The work function and density of states near the Fermi level shown here for 18 films with (100) faces are calculated values. VASP was used, with r2SCAN+rVV10 as the method. All structures had been relaxed beforehand, with PBEsol.

```
crystal          crystal structure                     film  work function (eV)  DOS within 0.2 eV of the Fermi level (states/eV per atom)
Ru2SeO3(100)                     –   9 Å, Se at the surface                 5.3                                                       0.54
Ga5W2(100)                  P4/mbm                   13.6 Å                 4.8                                                       0.49
La2Al6NiCu(100)                  –   8 Å, Ni at the surface                 4.0                                                       0.64
HgTe(100)                    I-4m2                   11.8 Å                 4.6                                                       0.30
Cu3Sn(100)                    Pmmn                    6.4 Å                 4.7                                                       0.36
NiSi(100)                     Pnma                    7.7 Å                 5.0                                                       0.51
Al5Ni2(100)                   C2/m                    8.9 Å                 4.1                                                       0.33
TaVN2(100)                    Imm2                    5.7 Å                 4.5                                                       0.73
TiPdSi2(100)                Pmn2_1                    3.9 Å                 4.6                                                       0.63
W4Mo(100)                     C2/m                   19.3 Å                 4.4                                                       0.55
Ti2Mo2CN(100)                I-4m2                    4.2 Å                 4.0                                                       0.66
Sr5Al12Sn8(100)                  –  11 Å, Sn at the surface                 3.9                                                       0.42
OsO2(100)                   rutile                   11.2 Å                 5.5                                                       0.46
SrAl4(100)                       –  11 Å, Al at the surface                 3.8                                                       0.33
Pd2SiGe(100)                  P2_1                   14.8 Å                 4.7                                                       0.33
OsB2(100)                     Pmmn                    8.6 Å                 5.2                                                       0.23
Cu2As(100)                  P4/nmm                    5.6 Å                 4.9                                                       0.51
LaIrSi3(100)                  I4mm                    6.4 Å                 4.1                                                       0.35
```

Among the listed crystals, the density of states near the Fermi level is highest for TaVN2(100), at 0.73 states/eV per atom, and lowest for OsB2(100), at 0.23 states/eV per atom. No clear relation between density of states near the Fermi level and work function is seen in this table.